### Results for point defects in crystals that contain silicon: distance to the site's neighbours, maximum gap near the Fermi level and change in volume per atom

For 7 point defects in crystals that contain silicon, the table gives the distance to the site's neighbours, maximum gap near the Fermi level and change in volume per atom as we calculate them with r2SCAN, using VASP 6.6.1.

| crystal | crystal structure | defect | mean distance to neighbours (Å) | max. gap near the Fermi level (eV) | change in volume (%) |
|---|---|---|---|---|---|
| SiO2 | P4_2/mnm | Bi-doped, cell of 24 atoms | 2.0987 | 2.617 | 11.38 |
| SiC | I-4m2 | 25% B, +0.5% biaxial strain in the (001) plane | 1.9693 | 1.220 | 4.52 |
| SnSiO4 | Pc | 12.5% N | 1.7426 | 1.981 | 1.94 |
| Al2SiO5 | Pnma | Cr-doped, cell of 32 atoms | 1.7639 | 1.970 | 1.80 |
| Ti5SiN8 | I-4 | Ga-doped, cell of 28 atoms | 1.9224 | 1.545 | -0.06 |
| Zr3Si5C8 | P-4 | P-doped, cell of 32 atoms | 1.8767 | 0.512 | -0.70 |
| Si2GeC | I-42d | P-doped, cell of 32 atoms | 2.3245 | 0.548 | -1.19 |

The change in volume per atom is largest for Bi-doped SiO2, at 11.38 %, and smallest for P-doped Si2GeC, at -1.19 %. We see maximum gap near the Fermi level and change in volume per atom move together in most rows: a crystal with a larger maximum gap near the Fermi level usually has a larger change in volume per atom. Cr-doped Al2SiO5 and SiC with 25% B go against this tendency: Cr-doped Al2SiO5 has the larger maximum gap near the Fermi level (1.970 eV against 1.220 eV), yet its change in volume per atom is smaller, 1.80 % against 4.52 %. We split the table into the 3 crystals that contain oxygen and the others. The mean change in volume per atom is 5.04 % for the first group and 0.64 % for the second.